We consider 8 crystals of space group P-6m2. Their volume per atom and formation energy were computed in VASP 6.6.1 at the r2SCAN+D3(BJ) level and are listed below.

| crystal | volume per atom (Å³) | formation energy (eV/atom) |
|---|---|---|
| CdSiN2 | 14.21 | 0.98 |
| InB7N8 | 10.68 | 0.04 |
| YTaP2Cl2 | 20.63 | -0.41 |
| AlInTe2 | 33.62 | -0.42 |
| WTeS | 21.37 | -0.45 |
| NbWSe4 | 21.25 | -0.78 |
| TaWS4 | 18.68 | -1.10 |
| Ga2CuSiO6 | 10.39 | -1.82 |

The formation energy spans a range from -1.82 eV/atom for Ga2CuSiO6 to 0.98 eV/atom for CdSiN2. The table gives no sign of a clear link between the formation energy and the volume per atom.